For each of 15 crystals that contain antimony, the table gives the elastic constant C11, elastic constant C44, maximum zone-centre phonon frequency without LO shift and mean nearest-neighbour distance as calculated with PET-MAD-S 1.6 in UPET.

\begin{tabular}{lrrrrr}
\hline
crystal & structure & C11 (GPa) & C44 (GPa) & max. phonon at Γ, no LO shift (cm⁻¹) & mean nearest-neighbour distance (Å) \\
\hline
Ba2InSbO6 & P4/mmm & 274.9 & 70 & 703.9 & 2.18 \\
InB5Sb4As2 & P3m1 & 180.7 & 49 & 638.9 & 2.22 \\
Al2SbP & P-4m2 & 115.8 & 46 & 378.6 & 2.48 \\
Ga8Sb3As2P3 & P3m1 & 113.9 & 32 & 360.9 & 2.45 \\
Al5Sb2As2P & R3m & 110.1 & 32 & 422.9 & 2.48 \\
Al5Sb3P2 & R3m & 104.6 & 30 & 424.9 & 2.50 \\
BaSrMg4Sb4 & P-3m1 & 71.8 & 29 & 259.6 & 3.00 \\
Ga3In2Sb4P & R3m & 80.3 & 24 & 340.1 & 2.61 \\
In3SbAsP & P3m1 & 87.9 & 22 & 300.9 & 2.63 \\
Ga3In2Sb5 & R3m & 81.8 & 22 & 215.4 & 2.70 \\
GaIn3Sb4 & R3m & 78.1 & 21 & 210.9 & 2.77 \\
BaLiSb & P-6m2 & 67.4 & 16 & 332.4 & 3.08 \\
Ag2Au2PdSb & P-4m2 & 84.0 & 16 & 161.3 & 2.77 \\
Ga3In2AuSb6 & P3m1 & 77.2 & 15 & 215.4 & 2.68 \\
Cu2HgSbS4 & I-42m & 78.8 & 0 & 275.7 & 2.37 \\
\hline
\end{tabular}

In this set, Ba2InSbO6 has the highest elastic constant C44 and Cu2HgSbS4 the lowest elastic constant C44, with values of 70 GPa and 0 GPa. The elastic constant C44 and the elastic constant C11 tend to move together in this set: crystals with a higher elastic constant C44 usually have a higher elastic constant C11. The tendency does not hold for BaSrMg4Sb4 and Ag2Au2PdSb. With 29 GPa against 16 GPa, BaSrMg4Sb4 has the higher elastic constant C44, but its elastic constant C11, 71.8 GPa, is lower than that of Ag2Au2PdSb, 84.0 GPa.